### Density, density of states near the Fermi level and mean nearest-neighbour distance for crystals of space group P4/mmm

The density, density of states near the Fermi level and mean nearest-neighbour distance of 7 crystals of space group P4/mmm in this table come from LDA calculations in the unnamed plane-wave code.

```
crystal   density (g/cm³)  DOS within 0.2 eV of the Fermi level (states/eV per atom)  mean nearest-neighbour distance (Å)
Al3Co                4.30                                                       0.45                                2.494
Sc2CoSn              6.31                                                       0.80                                2.747
Fe5Co4Pd             9.36                                                       0.84                                2.410
Fe5Co4Pt            10.66                                                       0.86                                2.411
CoCuAg2             10.53                                                       0.90                                2.659
Fe5Co4Ni             9.02                                                       1.05                                2.391
MnFe5Co4             9.03                                                       1.12                                2.383
```

The density of states near the Fermi level is highest for MnFe5Co4, at 1.12 states/eV per atom, and lowest for Al3Co, at 0.45 states/eV per atom. Where the mean nearest-neighbour distance is larger, the density of states near the Fermi level is usually lower. CoCuAg2 does not fit this trend. Its mean nearest-neighbour distance is larger than that of Fe5Co4Pd (2.659 Å against 2.410 Å), yet its density of states near the Fermi level is higher (0.90 states/eV per atom against 0.84 states/eV per atom). Replacing one element by the next in its group does not shift the density of states near the Fermi level steadily: Fe5Co4Ni 1.05 states/eV per atom, Fe5Co4Pd 0.84 states/eV per atom, Fe5Co4Pt 0.86 states/eV per atom. The 4 crystals that contain iron have a mean density of states near the Fermi level of 0.97 states/eV per atom, the others one of 0.72 states/eV per atom.